## Films that contain carbon: minimum direct gap and ionisation energy

Here are 8 films that contain carbon with their minimum direct gap and ionisation energy, all calculated with PBE in Quantum ESPRESSO.

\begin{tabular}{lrrrr}
\hline
crystal & crystal structure & film & minimum direct gap (eV) & ionisation energy (eV) \\
\hline
Al2CO(010) & Ima2 & 7.8 Å & 0.583 & 4.189 \\
Al2CS(11-20) & P3m1 & 5.2 Å & 0.831 & 4.531 \\
Sc2SeC(11-20) & P3m1 & 5.7 Å & 0.947 & 3.662 \\
CaBe2CS(11-20) & P3m1 & 6.9 Å & 1.976 & 3.499 \\
SnC(11-20) & wurtzite & 7.2 Å, H-capped & 2.485 & 4.793 \\
GeC(10-10) & wurtzite & 16.9 Å, H-capped & 2.497 & 4.340 \\
BaCSNCl(010) & P2\_1/m & 7.0 Å & 3.848 & 5.537 \\
Li2CO3(001) & C2/c & 5.8 Å & 5.009 & 5.953 \\
\hline
\end{tabular}

The ionisation energy and the minimum direct gap mostly go together. A higher ionisation energy usually comes with a larger minimum direct gap. Against this tendency, Al2CO(010) has a higher ionisation energy than CaBe2CS(11-20) (4.189 eV against 3.499 eV) and yet a smaller minimum direct gap (0.583 eV against 1.976 eV). The ionisation energy is highest for Li2CO3(001), at 5.953 eV, and lowest for CaBe2CS(11-20), at 3.499 eV.